Results for crystals that contain oxygen: band gaps

The band gaps reported here for 18 crystals that contain oxygen are calculated values. They were obtained with SIESTA, using PBE. The crystal structures were relaxed beforehand with LDA. Unlike the other columns, the mean atomic mass is not obtained from the calculations but from the formula of each crystal.

```
crystal,band gap (eV),mean atomic mass (u)
Hf2TaWO8 (Cmmm),0.00,70.8
Ba2SrCo3O6 (C2),0.00,52.9
TaNb2PbO6 (Amm2),0.00,67.0
Ba2TaRuO6 (P4/mmm),0.00,65.3
TiNb2VO8 (Cm),0.00,34.4
HfWO4 (P2_1/c),0.00,71.1
Ba2TaSnO6 (P4/mmm),0.00,67.0
Nb2O5 (I4/mmm),0.94,38.0
SnSiO4 (Cmmm),2.29,35.1
Ba2HfTiO6 (P4/mmm),2.40,59.7
HfTiO4 (P-42_1m),2.43,48.4
NaNbO3 (Pna2_1),2.61,32.8
ZrTiO4 (P2_1),2.62,33.8
NaLaZr2O6 (Fm-3m),2.66,44.0
Ba2ScTaO6 (Fm-3m),3.12,59.7
ScTaO4 (P2/c),4.14,48.3
MgAl2O4 (spinel),5.61,20.3
SiO2 (P4_12_12),5.89,20.0
```

The band gaps and mean atomic masses in the table are broadly anticorrelated: crystals with a larger band gap mostly show a lower mean atomic mass. Counter to this tendency, the mean atomic mass of Ba2ScTaO6 (59.7 u) is higher than that of TiNb2VO8 (34.4 u), even though the band gap of Ba2ScTaO6 is larger (3.12 eV vs 0.00 eV).

It is known that PBE usually gives band gaps smaller than those measured.